This table reports the lattice parameter a and formation energy of 14 crystals of space group Imma, calculated with PBE+U using VASP.

```
crystal    a (Å)  formation energy (eV/atom)
CsMgMnF6   7.253                       -3.27
KCrFeF6    7.226                       -2.94
RbVPtF6    7.312                       -2.46
VZnCrO4    6.026                       -2.31
CrCoRuO4   5.673                       -1.66
MnCrGaO4   6.093                       -2.02
RbMnCrF6   7.520                       -3.07
RbMnInF6   7.663                       -2.95
RbVFeF6    7.321                       -3.03
CsTiMnF6   7.642                       -3.34
Na2CaVF7   7.789                       -3.40
VTl2NiO4   6.501                       -1.24
Ba2CrGaO5  5.858                       -2.66
K2MnZnF7   7.719                       -2.89
```

In most cases, a higher formation energy goes together with a smaller lattice parameter a. One deviation concerns K2MnZnF7 and CsMgMnF6, where the formation energy is higher for K2MnZnF7 (-2.89 eV/atom, compared with -3.27 eV/atom for CsMgMnF6) but the lattice parameter a of K2MnZnF7 (7.719 Å) is larger than that of CsMgMnF6 (7.253 Å). The lowest formation energy is found for Na2CaVF7 (-3.40 eV/atom), the highest formation energy for VTl2NiO4 (-1.24 eV/atom).